Listed below are the elastic constant C12, elastic constant C33 and transverse speed of sound of 16 crystals of space group P-4m2, each of them calculated at the MACE-MPA-0 level with MACE.

```
crystal,C12 (GPa),C33 (GPa),transverse speed of sound (km/s)
Ge2SnPb,19,48.79,1.5
Ga3CuP2Te2,29,90.69,2.4
AlIn5P6,34,98.93,2.7
ZnGeP2,41,102.87,2.8
Si3Sn,42,107.02,3.0
GaInP2,38,108.47,2.9
In2Ni2SnSb,64,118.53,2.0
Ti2MnAl2FePd2,71,176.34,2.9
Ti2MnAl2FePt2,79,194.23,2.5
Mn2Ni3Cu3,126,202.99,2.9
NbSiC2,83,219.49,2.8
Ti2MnAl2FeNi2,69,223.04,3.5
TiCo8Mo3,116,276.30,2.9
MoSiC2,45,290.86,3.6
TiSi3C4,34,291.30,5.2
FeCo2Ni4Pt,162,296.57,3.1
```

The highest transverse speed of sound in the table is found for TiSi3C4, namely 5.2 km/s, and the lowest for Ge2SnPb, namely 1.5 km/s. There is a general tendency for the elastic constant C33 to increase along with the transverse speed of sound: a higher transverse speed of sound usually goes together with a higher elastic constant C33. Si3Sn runs against this tendency: its transverse speed of sound of 3.0 km/s is higher than that of NbSiC2 (2.8 km/s), yet its elastic constant C33, 107.02 GPa, is lower than the 219.49 GPa found for NbSiC2. A further exception is found for AlIn5P6 and In2Ni2SnSb. Of the two, AlIn5P6 has the higher transverse speed of sound (2.7 km/s against 2.0 km/s), yet its elastic constant C33 of 98.93 GPa is lower than the 118.53 GPa of In2Ni2SnSb. A steady decline in the transverse speed of sound is found along Ti2MnAl2FeNi2 3.5 km/s, Ti2MnAl2FePd2 2.9 km/s, Ti2MnAl2FePt2 2.5 km/s, where one element is exchanged for the next one down its group. Averaging the transverse speed of sound separately gives 3.9 km/s for the 3 crystals that contain carbon and 2.7 km/s for the rest of the table.